Using PET-OMat-S as implemented in UPET, the density, elastic constant C33, elastic constant C13 and minimum optical phonon frequency of 12 crystals that contain lead were calculated. The results are shown below.

```
crystal	density (g/cm³)	C33 (GPa)	C13 (GPa)	min. optical phonon at Γ (cm⁻¹)
MnGa2PbO6 (P-6m2)	6.5	202	78.42	-179.09
Ru2SnPbO6 (P4/mmm)	8.2	226	127.70	-151.73
ZnHgPbSe3 (P3m1)	6.3	59	26.16	10.68
LaGePb (P-6m2)	7.9	77	25.92	12.49
VPbAsN (P3m1)	7.6	92	39.16	22.73
Ni2CuPb (P3m1)	11.3	185	90.63	23.42
Mg2Pb3Se2S3 (R3m)	6.3	95	38.92	34.56
Co3Pb2 (R-3m)	11.5	89	41.20	38.51
Si9Pb (R3m)	3.5	147	39.65	41.94
Li6ScPb (R-3m)	3.1	51	9.47	45.92
GePb2C (P-4m2)	8.0	65	45.38	59.94
SiGePbC (R3m)	6.5	148	28.43	70.53
```

The elastic constant C33 and the elastic constant C13 tend to rise together: a higher elastic constant C33 usually comes with a higher elastic constant C13. Not every pair follows the pattern. For SiGePbC and GePb2C, the elastic constants C33 are 148 GPa and 65 GPa, so SiGePbC has the higher elastic constant C33, yet the elastic constants C13 are 28.43 GPa and 45.38 GPa, and the elastic constant C13 of SiGePbC is the lower one. At 226 GPa, the elastic constant C33 of Ru2SnPbO6 is the highest listed here. The lowest value, 51 GPa, is that of Li6ScPb. In the table of phonon frequencies, a negative value stands for an imaginary frequency. It indicates that the structure is not stable in this form.